Density, elastic constant C13, Young's modulus and elastic constant C12 of crystals that contain cobalt

The table gives the density, elastic constant C13, Young's modulus and elastic constant C12 calculated for 14 crystals that contain cobalt. The calculations were performed with SevenNet 0.13.0 at the SevenNet-l3i5 level.

\begin{tabular}{lrrrrr}
\hline
crystal & structure & density (g/cm³) & C13 (GPa) & Young's modulus (GPa) & C12 (GPa) \\
\hline
Fe3Co10Pd & P3m1 & 9.489 & 88.5 & 247.4 & 52 \\
Al7Co4Rh3 & P3m1 & 6.262 & 118.8 & 124.2 & 111 \\
CoSnO3 & R32 & 6.341 & 105.7 & 121.0 & 130 \\
Co7Cu & P4/mmm & 8.971 & 138.6 & 176.5 & 136 \\
Al2CoCu2 & R3m & 6.192 & 112.7 & 146.2 & 142 \\
Co2Ni2Pt & R3m & 11.841 & 76.4 & 195.7 & 147 \\
TiTa2Co9 & P-3m1 & 10.847 & 147.8 & 192.2 & 162 \\
CoNi2Cu2 & R3m & 8.922 & 136.3 & 174.1 & 165 \\
CoNi3 & I4/mmm & 9.001 & 193.5 & 269.1 & 197 \\
FeCo2Ni & I4/mmm & 9.079 & 152.3 & 247.7 & 200 \\
MnAlCoNi & P4mm & 7.106 & 132.8 & 137.6 & 207 \\
Co2NiRu3 & P4/mmm & 10.997 & 257.9 & 159.7 & 214 \\
CoNi3PdPt3 & P-4m2 & 14.566 & 214.8 & 213.4 & 216 \\
Al2Co3Ru3 & P-6m2 & 8.638 & 147.5 & 97.0 & 237 \\
\hline
\end{tabular}

The density ranges from 6.192 g/cm³ for Al2CoCu2 to 14.566 g/cm³ for CoNi3PdPt3. In most cases, the density is higher where the Young's modulus is higher. An exception is found for Al2CoCu2 and Al2Co3Ru3. The Young's modulus of Al2CoCu2 is higher (146.2 GPa against 97.0 GPa), yet its density is lower (6.192 g/cm³ against 8.638 g/cm³). The mean density amounts to 7.050 g/cm³ for the 4 crystals that contain aluminium and to 10.005 g/cm³ for the others.